# Crystals that contain copper: Fermi velocity and density of states near the Fermi level

For 7 crystals that contain copper, the table reports the Fermi velocity and density of states near the Fermi level. These are calculated values: GPAW was used with RPBE throughout. All crystal structures in this set come from an earlier relaxation with PBE. Please keep in mind that the mean atomic mass follows from the formula alone and did not come out of the calculations.

| crystal | structure | mean Fermi velocity (×10⁵ m/s) | mean atomic mass (u) | DOS within 0.2 eV of the Fermi level (states/eV per atom) |
|---|---|---|---|---|
| AlCo2Cu | P3m1 | 2.74 | 52.1 | 0.8 |
| CoCu2Pt | Cmmm | 2.82 | 95.3 | 1.1 |
| InCo2Cu | P3m1 | 2.94 | 74.1 | 0.8 |
| Co2CuAg | P3m1 | 4.74 | 72.3 | 0.6 |
| Cu2Pt | Immm | 6.44 | 107.4 | 0.4 |
| Al2CuPt | Cm | 7.76 | 78.1 | 0.3 |
| Al2CuAg | Cm | 9.34 | 56.3 | 0.3 |

Al2CuAg has the highest Fermi velocity in this set, 9.34 ×10⁵ m/s, while AlCo2Cu has the lowest, 2.74 ×10⁵ m/s. Looking at the density of states near the Fermi level and the Fermi velocity side by side, one tends to fall as the other rises. CoCu2Pt and AlCo2Cu go against this tendency. The density of states near the Fermi level of CoCu2Pt (1.1 states/eV per atom) is higher than that of AlCo2Cu (0.8 states/eV per atom), yet its Fermi velocity (2.82 ×10⁵ m/s) is higher than the Fermi velocity of AlCo2Cu (2.74 ×10⁵ m/s).